Listed here are 10 crystals of space group P4/mmm together with their Debye temperatures, which were computed with PBE using VASP 6.6.1. The mean atomic mass is fixed by the formula of each crystal and is therefore not a calculated quantity.

```
crystal     mean atomic mass (u)  elastic Debye temperature (K)
BaHfAl2O6                     47                          604.4
ScInN2                        47                          600.2
Sr2ScNbO6                     41                          571.1
Ca2ZrHfO6                     45                          562.2
ZnPt                         130                          284.8
Ca2ZnCdSe4                    72                          274.3
TiTaMo2                      105                          239.9
CdPbSe2                      119                          202.4
Pb2TeSe                      155                          184.8
Ag2BrCl                       83                          137.0
```

The Debye temperature ranges from 137.0 K for Ag2BrCl up to 604.4 K for BaHfAl2O6. There is a general tendency for the mean atomic mass to be lower in crystals whose Debye temperature is higher. The tendency does not hold for every pair. ZnPt has the higher Debye temperature (284.8 K against 137.0 K for Ag2BrCl), yet its mean atomic mass of 130 u is higher than that of Ag2BrCl, at 83 u. Averaged over the 3 entries that contain oxygen, the Debye temperature is 579.2 K, compared with 274.8 K for the rest.